For 9 crystals that contain arsenic, the band gap, density, elastic constant C12 and shear modulus were calculated with PBE, using GPAW, and the results are collected in the following table.

```
crystal	structure	band gap (eV)	density (g/cm³)	C12 (GPa)	shear modulus (GPa)
Al4As3P	P-43m	1.388	3.30	52.03	41.41
ScAlAs2	P3m1	1.532	3.51	42.10	14.90
AlInAs2	P3m1	0.394	4.60	39.61	30.89
ScAs	rock salt	0.000	4.83	32.40	54.69
Ga3BAs4	P-43m	0.530	5.10	50.52	48.68
In4As3P	P-43m	0.000	5.19	40.70	25.95
InAs	wurtzite	0.000	5.36	36.36	24.65
GaAs	Pa-3	0.000	5.44	34.16	39.37
InAs	Pa-3	0.000	5.87	31.52	25.52
```

As the elastic constant C12 increases, the band gap mostly increases too. An exception is Al4As3P. Its elastic constant C12 of 52.03 GPa exceeds the 42.10 GPa of ScAlAs2, but its band gap, 1.388 eV, is smaller than that of ScAlAs2, 1.532 eV.

The elastic constant C12 is highest for Al4As3P, at 52.03 GPa, and lowest for InAs (Pa-3), at 31.52 GPa. Separating the 3 crystals that contain aluminium from the others gives mean elastic constants C12 of 44.58 GPa and 37.61 GPa, respectively.